A table of band gap and mean nearest-neighbour distance for crystals of space group P2/m that contain sulfur

For 7 crystals of space group P2/m that contain sulfur we calculated the band gap and mean nearest-neighbour distance with r2SCAN, using VASP, and the results are collected in the table below.

```
crystal     band gap (eV)  mean nearest-neighbour distance (Å)
Sn4Te2SeS            0.00                                 3.01
Sn6SeS5              0.00                                 2.91
Cd8SeS7              0.44                                 2.73
ScAg2BiS4            1.10                                 2.69
ScAg2SbS4            0.54                                 2.68
ScAg2AsS4            0.40                                 2.63
Mg2ZnCu3S6           0.00                                 2.39
```

Within this table, the mean nearest-neighbour distance and the band gap show no clear relation to each other.